In the table, 6 crystals of space group Pmm2 that contain chlorine appear with their effective hole mass, density, band gap and lattice parameter a. Each value was calculated with PBEsol in the unnamed plane-wave code.

```
crystal         hole mass (mₑ)  density (g/cm³)  band gap (eV)  a (Å)
Cs2Pb2Br3Cl3              0.17             4.47           1.69   5.75
Cs2Sn2Br3Cl3              0.05             3.92           0.39   5.64
Cs2Pb2IBr2Cl3             0.20             4.53           1.52   5.58
CsRbPb2IBr2Cl3            0.19             4.34           1.56   5.56
Rb2Pb2IBr2Cl3             0.21             4.15           1.60   5.56
NaLiAg2Cl4                1.21             4.05           1.90   3.86
```

As a rule, though not without exceptions, the crystals with the larger effective hole mass were those with the smaller lattice parameter a. This did not hold for Cs2Pb2Br3Cl3 and Cs2Sn2Br3Cl3. Although the effective hole mass was larger for Cs2Pb2Br3Cl3 (0.17 mₑ) than for Cs2Sn2Br3Cl3 (0.05 mₑ), the lattice parameter a of Cs2Pb2Br3Cl3 (5.75 Å) was larger than that of Cs2Sn2Br3Cl3 (5.64 Å). Reading down the column, we found the largest lattice parameter a for Cs2Pb2Br3Cl3 (5.75 Å) and the smallest lattice parameter a for NaLiAg2Cl4 (3.86 Å).